I calculated the effective electron mass and band gap of 8 crystals that contain lutetium with PBE in SIESTA 5.4.2, and the table below lists the results.

```
crystal       structure  electron mass (mₑ)  band gap (eV)
Rb2LuYMg8Sb8       C2/m                0.27           0.36
LaLuAl2O6           R32                1.68           4.80
LuAlO3             C2/m                0.39           4.16
LaLuSi2O7            C2                0.55           4.63
LaLuAl2O6        P4/mmm                0.51           3.19
LuYSc2O6         P4/mmm                0.54           2.49
LaLu5Al2O12          Cm                0.39           3.85
LuGaO3             C2/m                0.34           3.06
```

- There is a tendency for the band gap to be larger in crystals whose effective electron mass is larger, but it does not hold for every pair.
- An exception I find is LuYSc2O6, whose effective electron mass (0.54 mₑ) is larger than that of LuAlO3 (0.39 mₑ) while its band gap (2.49 eV) is smaller than that of LuAlO3 (4.16 eV).
- In this set the effective electron mass is smallest for Rb2LuYMg8Sb8 (0.27 mₑ) and largest for LaLuAl2O6 (R32) (1.68 mₑ).